Crystals of space group I-4m2: band gap, density, effective electron mass and volume per atom

The following table gives the band gap, density, effective electron mass and volume per atom for 6 crystals of space group I-4m2. Every entry is the result of an r2SCAN+D3(BJ) calculation performed with the unnamed code.

<table>
<tr><th>crystal</th><th>band gap (eV)</th><th>density (g/cm³)</th><th>electron mass (mₑ)</th><th>volume per atom (Å³)</th></tr>
<tr><td>MgHg4S5</td><td>0.4</td><td>6.6</td><td>0.067</td><td>24.9</td></tr>
<tr><td>Ga2InN3</td><td>1.1</td><td>6.5</td><td>0.115</td><td>12.6</td></tr>
<tr><td>Ga2InP3</td><td>1.7</td><td>4.4</td><td>0.154</td><td>21.7</td></tr>
<tr><td>Zn3TeS2</td><td>1.7</td><td>4.9</td><td>0.173</td><td>22.0</td></tr>
<tr><td>YSc2InN4</td><td>1.2</td><td>5.8</td><td>0.338</td><td>12.4</td></tr>
<tr><td>Th2SiGeO8</td><td>5.2</td><td>6.9</td><td>0.744</td><td>13.9</td></tr>
</table>

On the whole, crystals with a larger effective electron mass also have a larger band gap, although the rule is not without exceptions. A counterexample: YSc2InN4 (effective electron mass 0.338 mₑ, band gap 1.2 eV) and Ga2InP3 (effective electron mass 0.154 mₑ, band gap 1.7 eV). The effective electron mass of YSc2InN4 is larger, yet its band gap is smaller.